# Computed Young's modulus, bulk modulus and mean nearest-neighbour distance of crystals that contain sulfur

The table lists the Young's modulus, bulk modulus and mean nearest-neighbour distance of 11 crystals that contain sulfur, calculated with PBE+D3(BJ) in the unnamed code.

```
crystal              Young's modulus (GPa)  bulk modulus (GPa)  mean nearest-neighbour distance (Å)
IrS2 (Pnma)                         194.63              138.89                                2.322
TaNbW2Se4S4 (P-6m2)                  92.64               58.06                                2.500
Zr2HfSe2S4 (Cm)                      65.55               37.78                                2.571
Bi4Se3S3 (P2/m)                      57.64               36.89                                2.811
HfSeS (Cm)                           64.58               36.63                                2.578
As2S3 (C2/m)                         59.44               32.07                                2.382
Al4Se3S (P3m1)                       46.97               31.50                                2.418
ZrHf2Te2S4 (C2/m)                    54.49               31.48                                2.608
In2TeS (P3m1)                        35.65               26.38                                2.700
In8TeSe6S (R3m)                      36.85               25.60                                2.646
In4Te2SeS (Pm)                       33.13               24.92                                2.669
```

The mean nearest-neighbour distance is largest for Bi4Se3S3 (2.811 Å) and smallest for IrS2 (2.322 Å). Mean nearest-neighbour distance and Young's modulus mostly run opposite: a larger mean nearest-neighbour distance usually means a lower Young's modulus. An exception: the mean nearest-neighbour distance of Bi4Se3S3 is larger than that of In8TeSe6S (2.811 Å against 2.646 Å), but its Young's modulus is higher (57.64 GPa against 36.85 GPa). A further counterexample is HfSeS compared with Al4Se3S. Its mean nearest-neighbour distance is larger (2.578 Å against 2.418 Å), and its Young's modulus is nevertheless higher (64.58 GPa against 46.97 GPa).